This table gives calculated values of the volume per atom, density and minimum optical phonon frequency for 12 crystals that contain gallium. The calculations used MACE-MPA-0 and were carried out in MACE. The column for mean atomic mass is derived from the composition of each crystal rather than from the calculations.

\begin{tabular}{lrrrrr}
\hline
crystal & structure & volume per atom (Å³) & density (g/cm³) & mean atomic mass (u) & min. optical phonon at Γ (cm⁻¹) \\
\hline
Al4Ga & I4/mmm & 16.727 & 3.527 & 35.5 & 66 \\
Ga2S3 & R-3c & 18.841 & 4.153 & 47.1 & 57 \\
GaIn3P4 & Cm & 25.227 & 4.427 & 67.3 & 58 \\
Ga6As4PN & Pm & 20.966 & 5.036 & 63.6 & 53 \\
CaZrGa2O6 & R32 & 11.109 & 5.482 & 36.7 & -245 \\
Zn2GaCuTe4 & I-42m & 29.161 & 5.512 & 96.8 & 55 \\
Sc2Ga4FeGe2 & I4/mmm & 17.483 & 6.014 & 63.3 & 71 \\
ZrGa2PbO6 & R32 & 11.803 & 7.511 & 53.4 & -260 \\
Gd2AlGaO6 & R-3 & 11.004 & 7.654 & 50.7 & 18 \\
LuAlGaN3 & Imm2 & 10.551 & 8.228 & 52.3 & -193 \\
GaAuO2 & P6\_3/mmc & 12.641 & 9.809 & 74.7 & 51 \\
GaPd4Ge & P-6m2 & 15.242 & 10.314 & 94.7 & 14 \\
\hline
\end{tabular}

Of all the entries, Sc2Ga4FeGe2 shows the highest minimum optical phonon frequency (71 cm⁻¹), while ZrGa2PbO6 shows the lowest minimum optical phonon frequency (-260 cm⁻¹). A higher minimum optical phonon frequency is, for the most part, accompanied by a larger volume per atom. A counterexample is provided by Sc2Ga4FeGe2 and Zn2GaCuTe4. With a minimum optical phonon frequency of 71 cm⁻¹, Sc2Ga4FeGe2 exceeds the 55 cm⁻¹ of Zn2GaCuTe4 in this respect, yet its volume per atom is smaller: 17.483 Å³, as opposed to 29.161 Å³ for Zn2GaCuTe4. On average, the minimum optical phonon frequency is -109 cm⁻¹ for the 4 crystals that contain oxygen and 23 cm⁻¹ for the others.

Any negative number among the tabulated phonon frequencies corresponds to an imaginary mode. A structure with such a mode is not stable in the form shown.